Change in volume per atom and distance to the site's neighbours for a set of point defects in crystals that contain sulfur

Each row gives one of 11 point defects in crystals that contain sulfur. The columns hold the change in volume per atom and distance to the site's neighbours, as calculated with PET-OMat-S in UPET.

```
crystal       crystal structure                                           defect  change in volume (%)  mean distance to neighbours (Å)
HfSn3S8                    R-3m                        P-doped, cell of 48 atoms                  0.52                            2.608
ZnCdCu4Sn2S8              P-42m                        V-doped, cell of 32 atoms                 -2.06                            2.266
BaS                   rock salt                        P-doped, cell of 32 atoms                  0.76                            3.212
Zn4Te2SeS                  Amm2                                         12.5% Cu                 -1.79                            2.495
Cr2CdS4                  spinel                       Au-doped, cell of 28 atoms                 -1.52                            2.470
CdS                         R3m                                          14.3% N                 -4.81                            2.376
ZnCd3Se2S2                  R3m                                           25% Cl                  3.37                            2.827
AlGaCu2S4                 I-42m                                         6.25% Zn                  0.48                            2.348
CuHgSBr                    Pmma                                         12.5% Se                 -0.34                            2.488
ZnCuS2                     P3m1  12.5% P, +2% biaxial strain in the (0001) plane                 -0.48                            2.333
AlInS3                      R-3                       Zn-doped, cell of 30 atoms                  0.84                            2.516
```

Where the change in volume per atom is larger, the distance to the site's neighbours is mostly larger too. AlGaCu2S4 with 6.25% Zn has a larger change in volume per atom than Zn4Te2SeS with 12.5% Cu, at 0.48 % against -1.79 %. Yet its distance to the site's neighbours is smaller, at 2.348 Å against 2.495 Å. Likewise, ZnCuS2 with 12.5% P has a larger change in volume per atom than CdS with 14.3% N, at -0.48 % compared with -4.81 %. Its distance to the site's neighbours of 2.333 Å is nevertheless smaller than the 2.376 Å of CdS with 14.3% N. The largest distance to the site's neighbours here is 3.212 Å, for P-doped BaS. The smallest is 2.266 Å, for V-doped ZnCdCu4Sn2S8. Averaged over the 4 crystals that contain copper, the distance to the site's neighbours is 2.359 Å. Averaged over all others, it is 2.643 Å.